### Point defects in crystals that contain nickel, calculated maximum atomic spin moment and density of states near the Fermi level

Values of maximum atomic spin moment and density of states near the Fermi level are given for 6 point defects in crystals that contain nickel. All were obtained from rSCAN calculations performed with VASP. The structures used here had been relaxed previously with a separate method, PBEsol.

```
crystal     crystal structure                                                defect  max. spin moment of an atom (μB)  DOS within 0.4 eV of the Fermi level (states/eV per atom)
NiCuPt           half-Heusler                          Ni vacancy, cell of 23 atoms                             1.045                                                      0.967
FeNi                  WC type                          Fe vacancy, cell of 35 atoms                             2.834                                                      0.827
TlNi2S2                I4/mmm                            Mn-doped, cell of 25 atoms                             3.013                                                      0.814
FeCo2Ni                P4/mmm                                                25% Cu                             2.909                                                      0.785
Fe3Ni                   Fm-3m  Fe vacancy (next to 4 Fe and 4 Ni), cell of 31 atoms                             2.955                                                      0.631
Mn2NiPdSb2                R3m         25% V, +2% biaxial strain in the (0001) plane                             4.062                                                      0.397
```

- The largest and smallest values of the maximum atomic spin moment are those of Mn2NiPdSb2 with 25% V (4.062 μB) and the Ni vacancy in NiCuPt (1.045 μB).
- A higher density of states near the Fermi level tends to accompany a smaller maximum atomic spin moment, though not in every case.
- Although Mn-doped TlNi2S2 has a higher density of states near the Fermi level than FeCo2Ni with 25% Cu (0.814 states/eV per atom and 0.785 states/eV per atom), its maximum atomic spin moment of 3.013 μB is larger than the 2.909 μB of FeCo2Ni with 25% Cu.